# Volume per atom, lattice parameter c and density of crystals of space group C222_1 that contain phosphorus from calculation

We calculated the volume per atom, lattice parameter c and density of 11 crystals of space group C222_1 that contain phosphorus with PBE, using VASP 6.6.1, and collect the results in the table below.

| crystal | volume per atom (Å³) | c (Å) | density (g/cm³) |
|---|---|---|---|
| GaPO4 | 15.0 | 7.07 | 3.034 |
| AlPO4 | 15.8 | 7.19 | 2.136 |
| AlGaBP3 | 17.3 | 5.15 | 3.204 |
| AlGa2AsPN | 17.7 | 5.23 | 4.483 |
| AlGa2P3 | 20.9 | 5.51 | 3.442 |
| Ga3AsP2 | 21.8 | 5.58 | 4.403 |
| Al3As2P | 22.6 | 5.65 | 3.206 |
| GaIn2P3 | 24.4 | 5.80 | 4.442 |
| Ga3Sb2P | 26.5 | 5.97 | 5.047 |
| In3AsP2 | 27.4 | 6.03 | 4.853 |
| In3SbP2 | 29.5 | 6.19 | 4.957 |

Values of the lattice parameter c span the interval between 5.15 Å, found for AlGaBP3, and 7.19 Å, found for AlPO4. No systematic correlation between the lattice parameter c and the volume per atom is apparent in these data.